All values below come from PET-OMat-S calculations in UPET and give the shear modulus, elastic constant C33, mean nearest-neighbour distance and elastic constant C44 of 9 crystals of space group P4/mmm.

```
crystal       shear modulus (GPa)  C33 (GPa)  mean nearest-neighbour distance (Å)  C44 (GPa)
SrMnNO2                        64        206                                 2.11       55.8
ZnAl3Ni4                       59        185                                 2.49      113.9
Mn6ZnAgC2                      66        222                                 2.10       59.5
La2AlCoO6                     113        329                                 2.06      113.8
Sn2Pb2TeSe2S                   22        112                                 3.01       11.8
Mn2Fe4CoPt                     61        246                                 2.46      104.4
LaVZn2                         21         91                                 2.81       41.0
Co3Cu                          80        219                                 2.47      123.5
Mn4Al5Ni                       84        177                                 2.58      119.7
```

The highest shear modulus belongs to La2AlCoO6 (113 GPa), the lowest to LaVZn2 (21 GPa). As a rule, where the shear modulus is higher, the elastic constant C44 is higher too. Exceptions exist, among them Mn6ZnAgC2 and ZnAl3Ni4. The shear modulus of Mn6ZnAgC2 is higher (66 GPa versus 59 GPa), while its elastic constant C44 is lower (59.5 GPa versus 113.9 GPa). La2AlCoO6 and Co3Cu likewise go against the tendency. The shear modulus of La2AlCoO6 is higher (113 GPa against 80 GPa), while its elastic constant C44 is lower (113.8 GPa against 123.5 GPa for Co3Cu). The 3 crystals that contain aluminium have a mean shear modulus of 85 GPa, the rest 52 GPa.